Table of mean nearest-neighbour distance and band gap for films with (100) faces

We calculated the mean nearest-neighbour distance and band gap of 7 films with (100) faces with PBEsol, using SIESTA 5.4.2, and the results are given below.

| crystal | crystal structure | film | mean nearest-neighbour distance (Å) | band gap (eV) |
|---|---|---|---|---|
| TiGaSb(100) | Fdd2 | 3.9 Å | 2.62 | 0.00 |
| AlCuAg(100) | I4mm | 4.7 Å | 2.59 | 0.00 |
| YClO(100) | P4/nmm | 9.8 Å | 2.41 | 4.49 |
| HfGaNi2As(100) | I4mm | 3.8 Å | 2.31 | 0.00 |
| SnO2(100) | Pbcn | 4.8 Å | 2.00 | 1.05 |
| MgF2(100) | rutile | 11.6 Å | 1.98 | 6.24 |
| MgZnF4(100) | P-42_1m | 7.1 Å | 1.97 | 4.80 |

As a tendency, crystals with a larger mean nearest-neighbour distance showed a smaller band gap. One exception was YClO(100): its mean nearest-neighbour distance was larger than that of HfGaNi2As(100) (2.41 Å against 2.31 Å), yet its band gap was larger (4.49 eV against 0.00 eV). Although SnO2(100) and MgF2(100) were nearly equal in mean nearest-neighbour distance (2.00 Å, 1.98 Å), the band gap was 1.05 eV for SnO2(100) and 6.24 eV for MgF2(100).